# Calculated extinction coefficient at 193 nm and onset of strong absorption for crystals that contain gallium

The table below lists the extinction coefficient at 193 nm and onset of strong absorption of 9 crystals that contain gallium, all calculated with r2SCAN (shifted to the r2SCAN0 gap) in VASP.

| crystal | structure | extinction coefficient at 193 nm | onset of absorption above 10 per μm (eV) |
|---|---|---|---|
| Li2AlGaSe4 | I-4 | 1.085 | 4.96 |
| Al3GaC3 | Pm | 1.798 | 4.93 |
| Al3Ga5C6 | Pm | 2.384 | 4.37 |
| AgGaS2 | I-42d | 1.069 | 4.33 |
| AlGa7C6 | Pm | 2.537 | 4.03 |
| Ga4C3 | R-3m | 2.532 | 3.94 |
| AlGaAg2Se4 | I-4 | 1.395 | 3.90 |
| AlGaCu2Se4 | I-4 | 1.260 | 3.63 |
| AlGaAu2Se4 | I-4 | 1.551 | 2.86 |

As far as this table goes, knowing the extinction coefficient at 193 nm of a crystal tells one little about its onset of strong absorption. Replacing one element by its heavier neighbour in the same group does not shift the onset of strong absorption consistently one way, as AlGaCu2Se4 3.63 eV, AlGaAg2Se4 3.90 eV, AlGaAu2Se4 2.86 eV shows. For onset of strong absorption, the extremes are Li2AlGaSe4 at 4.96 eV and AlGaAu2Se4 at 2.86 eV, the former being the highest and the latter the lowest in the set.